For 8 crystals that contain sodium, the band gaps were calculated with PBEsol in Quantum ESPRESSO. The results are given in the following table. The mean atomic mass is not a calculated result. It follows directly from the chemical formula.

```
crystal     structure  mean atomic mass (u)  band gap (eV)
NaSb           P4/mmm                 72.38          0.000
NaAgSe         P4/nmm                 69.94          0.000
NaY3TeSeS3        P-6                 65.83          1.323
NaW2O4         spinel                 64.95          0.000
BaNa6As          R-3m                 43.77          0.000
Rb2NaRhF6       Fm-3m                 41.08          1.898
Na2LiTlF6       Fm-3m                 37.13          3.407
K4NaCl5          Immm                 35.66          4.972
```

In general, crystals with a higher mean atomic mass have a smaller band gap, although the relation is not strict. This does not hold for NaY3TeSeS3 and BaNa6As. The mean atomic mass is 65.83 u for NaY3TeSeS3 and 43.77 u for BaNa6As, whereas the band gap is 1.323 eV for NaY3TeSeS3 and 0.000 eV for BaNa6As, so that the band gap of NaY3TeSeS3 is larger.